**Elastic constant C12, density and elastic constant C44 of crystals of space group P4/mmm**

For 7 crystals of space group P4/mmm, the elastic constant C12, density and elastic constant C44 were calculated with PBEsol using VASP, and the results are given below.

```
crystal    C12 (GPa)  density (g/cm³)  C44 (GPa)
AlRh2Mo       102.22             10.0        174
BeNiPt2       168.55             15.6        131
PdPt          166.48             17.0         89
Ba2HfNbO6      90.82              7.6         86
HgPt          126.35             19.0         47
SrPbO2         75.57              7.9         40
CsZn4AsN2      38.97              6.0         12
```

Crystals with a higher elastic constant C12 mostly had a higher density as well. Against this tendency, the density of BeNiPt2 (15.6 g/cm³) was lower than that of HgPt (19.0 g/cm³), even though its elastic constant C12 was higher (168.55 GPa against 126.35 GPa).